Table of minimum direct gaps for crystals that contain gallium

The minimum direct gaps given here for 8 crystals that contain gallium are calculated values (HSE06, VASP). The calculations used crystal structures that had been relaxed with r2SCAN. Values of the mean atomic mass were obtained from the formula, not from the calculations.

```json
[
  {"crystal": "Ga3SbP2", "structure": "P3m1", "mean atomic mass (u)": 65, "minimum direct gap (eV)": 0.5},
  {"crystal": "Ga2Ru", "structure": "Fddd", "mean atomic mass (u)": 80, "minimum direct gap (eV)": 1.5},
  {"crystal": "AlGa2As3", "structure": "P3m1", "mean atomic mass (u)": 65, "minimum direct gap (eV)": 1.7},
  {"crystal": "ScAl2GaSe6", "structure": "R3", "mean atomic mass (u)": 64, "minimum direct gap (eV)": 1.8},
  {"crystal": "AlGaInN3", "structure": "I4mm", "mean atomic mass (u)": 42, "minimum direct gap (eV)": 2.7},
  {"crystal": "ScGa2N3", "structure": "Immm", "mean atomic mass (u)": 38, "minimum direct gap (eV)": 3.0},
  {"crystal": "NaGaS2", "structure": "I-42d", "mean atomic mass (u)": 39, "minimum direct gap (eV)": 3.8},
  {"crystal": "Ga2BN3", "structure": "R3", "mean atomic mass (u)": 32, "minimum direct gap (eV)": 4.0}
]
```

For most pairs of crystals in the table, the one with the higher mean atomic mass has the smaller minimum direct gap. Ga2Ru and Ga3SbP2 do not follow this trend. Ga2Ru has the higher mean atomic mass (80 u against 65 u), but its minimum direct gap is larger (1.5 eV against 0.5 eV). Averaged over the 3 crystals that contain nitrogen, the minimum direct gap is 3.2 eV, while the other crystals give a mean of 1.9 eV. The minimum direct gap ranges from 0.5 eV for Ga3SbP2 to 4.0 eV for Ga2BN3.